This table contains 17 sheets that contain iron. Their energy above the bulk, work function and net spin moment per atom were computed in VASP with rev-vdW-DF2.

```
crystal,form,energy above the bulk (J/m²),work function (eV),net moment per atom (μB)
MnFeCl4,single layer,0.218,5.769,1.500
FeI2,2 layers,0.252,5.147,1.333
FeBr2,single layer,0.243,5.412,1.333
FeCl2,single layer,0.236,5.687,1.333
FeTe,2 layers,0.437,4.549,1.000
MnFeTe2,2 layers,0.482,4.531,0.950
FeCuCl4,single layer,0.218,6.381,0.833
FeH2O2,2 layers,0.544,2.069,0.804
MnFeP2S6,2 layers,0.329,5.322,0.795
FeCuI4,2 layers,0.249,5.532,0.762
LiFeI4,single layer,0.254,5.928,0.737
CdFeCl4,single layer,0.210,5.722,0.667
MnFeSe2,2 layers,0.423,4.580,0.598
FeBi2Se4,2 layers,0.306,5.096,0.571
FeBiSbTe4,single layer,0.347,4.603,0.555
Ga2FeS4,2 layers,0.273,4.519,0.540
FeCoP2S6,2 layers,0.331,5.259,0.500
```

- Crystals with a larger work function tend to have a lower energy above the bulk.
- This tendency is not followed by FeBiSbTe4 and Ga2FeS4. Although FeBiSbTe4 has the larger work function (4.603 eV, compared with 4.519 eV for Ga2FeS4), its energy above the bulk of 0.347 J/m² is higher than the 0.273 J/m² of Ga2FeS4.
- A clear difference in energy above the bulk is found between FeTe (0.437 J/m²) and Ga2FeS4 (0.273 J/m²), despite a nearly identical work function of 4.549 eV and 4.519 eV.